Runs with PBEsol in VASP 6.6.1 give the mean nearest-neighbour distance, density and Fermi velocity of 12 crystals of space group R3m shown below.

```
crystal   mean nearest-neighbour distance (Å)  density (g/cm³)  mean Fermi velocity (×10⁵ m/s)
BeCdTeSe                               2.6276              6.7                             5.7
MnCuTeSe                               2.6170              7.1                             6.1
InAgSe2                                2.5759              5.8                             2.9
ZrNbSiC                                2.3420              6.3                             3.6
CoAgBr2                                2.4388              5.7                             1.6
GeSnSeC                                2.2149              5.5                             6.7
Cu2AgPt                                2.5718             13.0                             8.8
HfFeNO                                 2.1144             10.1                             1.9
VAgS2                                  2.4542              5.9                             3.5
CrCdTeSe                               2.5937              5.5                             3.1
SiPbBi2                                2.8656              8.0                             5.8
VAuGeC                                 2.0527              8.4                             2.8
```

Splitting the table gives a mean density of 6.1 g/cm³ for the 5 crystals that contain selenium and 8.2 g/cm³ for the rest. The Fermi velocity and the density show no clear relation here.